The table lists surface energy, density of states near the Fermi level and work function for 12 films that contain nickel, all calculated with LDA in CP2K 2026.2.

\begin{tabular}{lrrrrr}
\hline
crystal & crystal structure & film & surface energy (J/m²) & DOS within 0.2 eV of the Fermi level (states/eV per atom) & work function (eV) \\
\hline
NiTe(11-20) & NiAs type & 4.0 Å & 0.585 & 1.207 & 4.412 \\
NiCu(11-20) & R-3m & 6.2 Å & 2.629 & 1.167 & 4.852 \\
LaNi2P2(100) & I4/mmm & 6.0 Å & 1.679 & 0.782 & 4.016 \\
NiTeSe(11-20) & P3m1 & 7.4 Å & 0.889 & 0.653 & 4.947 \\
Ni2AsP(11-20) & P-6m2 & 7.0 Å & 1.398 & 0.597 & 5.160 \\
Al2CoNi(110) & P4/mmm & 7.9 Å & 2.186 & 0.591 & 4.926 \\
Sc2Ni2Sn(100) & P4/mbm & 10.5 Å & 1.778 & 0.553 & 3.460 \\
MgNi(110) & CsCl type & 12.8 Å & 1.299 & 0.530 & 3.815 \\
NiGe(100) & Pnma & 5.3 Å & 1.962 & 0.526 & 4.479 \\
NiSb2(010) & Pnnm & 12.6 Å & 1.056 & 0.523 & 4.718 \\
NiS(11-20) & R3m & 14.1 Å & 1.038 & 0.411 & 5.228 \\
NiSi2(111) & fluorite & 15.7 Å & 1.324 & 0.322 & 4.626 \\
\hline
\end{tabular}

At the top of the range in density of states near the Fermi level stood NiTe(11-20) with 1.207 states/eV per atom, and at the bottom NiSi2(111) with 0.322 states/eV per atom. The data gave no sign of a clear link between work function and density of states near the Fermi level.